Table of minimum direct gap and ionisation energy for films with (100) faces

The table below lists the minimum direct gap and ionisation energy of 16 films with (100) faces, calculated with PBE in CP2K. The geometries come from an earlier relaxation with PBEsol.

| crystal | crystal structure | film | minimum direct gap (eV) | ionisation energy (eV) |
|---|---|---|---|---|
| Sc5AlN6(100) | C2/m | 6.6 Å | 0.4 | 3.27 |
| Sc2GeTe2Se2(100) | Imm2 | 14.0 Å | 0.6 | 4.52 |
| Ga2InAs2P(100) | Imm2 | 6.1 Å | 0.9 | 4.91 |
| BaZnAsF(100) | P4/nmm | 6.3 Å | 0.9 | 3.48 |
| CdPbSe2(100) | Pmn2_1 | 4.0 Å | 1.0 | 5.15 |
| LaCuSeO(100) | P4/nmm | 6.0 Å | 1.1 | 3.24 |
| Si5Ge(100) | Imm2 | 7.8 Å, H-capped | 1.2 | 4.58 |
| Zn2CdTe3(100) | I-4m2 | 11.0 Å | 1.6 | 5.09 |
| AlGa4As5(100) | Imm2 | 4.0 Å | 1.6 | 5.25 |
| ZrGeO4(100) | I-4m2 | 5.7 Å | 2.8 | 6.30 |
| Li2ScInO4(100) | I-4m2 | 6.4 Å | 3.0 | 5.34 |
| AlGaO3(100) | C2/m | 11.7 Å | 3.1 | 6.86 |
| LaYV2O8(100) | I-4m2 | 7.3 Å | 3.3 | 7.15 |
| ZrHfO4(100) | Pmmn | 3.6 Å | 3.8 | 6.31 |
| ZrTiO4(100) | C2 | 4.9 Å | 3.9 | 8.00 |
| BaHCl(100) | P4/nmm | 4.3 Å | 4.0 | 5.39 |

A higher ionisation energy tends to go with a larger minimum direct gap, although the relation is not strict. The tendency does not hold for Sc2GeTe2Se2(100) and LaCuSeO(100): Sc2GeTe2Se2(100) has the higher ionisation energy of the two, 4.52 eV against 3.24 eV, but its minimum direct gap, 0.6 eV, is smaller than that of LaCuSeO(100), 1.1 eV. AlGaO3(100) likewise departs from the trend. Its ionisation energy (6.86 eV) is higher than that of BaHCl(100) (5.39 eV), while its minimum direct gap, at 3.1 eV, is smaller than the 4.0 eV of BaHCl(100).